For 11 crystals of space group Pmm2 that contain phosphorus, the minimum optical phonon frequency and bulk modulus were calculated with PET-OMAD-S. The program used was UPET. The table below shows the results.

| crystal | min. optical phonon at Γ (cm⁻¹) | bulk modulus (GPa) |
|---|---|---|
| Ga8SbAs6P | 63.87 | 63 |
| In3BAs2P2 | 47.69 | 69 |
| Al7GaAs4P4 | 76.47 | 76 |
| Ga6Sb3AsP2 | 41.84 | 59 |
| In6Sb3AsP2 | 31.71 | 49 |
| Al8SbAs6P | 72.85 | 67 |
| Ta2NbMoP4 | 110.85 | 197 |
| In4Sb3P | 36.68 | 46 |
| TaNb3P4 | 76.31 | 183 |
| AlGa3SbP3 | 59.73 | 70 |
| Al6Sb3AsP2 | 49.77 | 63 |

The bulk modulus is highest for Ta2NbMoP4, at 197 GPa, and lowest for In4Sb3P, at 46 GPa. When the crystals are compared by minimum optical phonon frequency, those with a higher minimum optical phonon frequency mostly also have a higher bulk modulus.

Compare Ga8SbAs6P and In3BAs2P2. Ga8SbAs6P has the higher minimum optical phonon frequency, 63.87 cm⁻¹ against 47.69 cm⁻¹. Its bulk modulus, however, is lower: 63 GPa against 69 GPa. Al7GaAs4P4 and TaNb3P4 have nearly the same minimum optical phonon frequency (76.47 cm⁻¹ and 76.31 cm⁻¹), but clearly different bulk moduli (76 GPa and 183 GPa). For the 7 crystals that contain antimony, the mean bulk modulus is 60 GPa, compared with 131 GPa for the others. The series Al6Sb3AsP2 63 GPa, Ga6Sb3AsP2 59 GPa, In6Sb3AsP2 49 GPa differs in one element only, which moves down a group of the periodic table. Along the series the bulk modulus decreases at every step.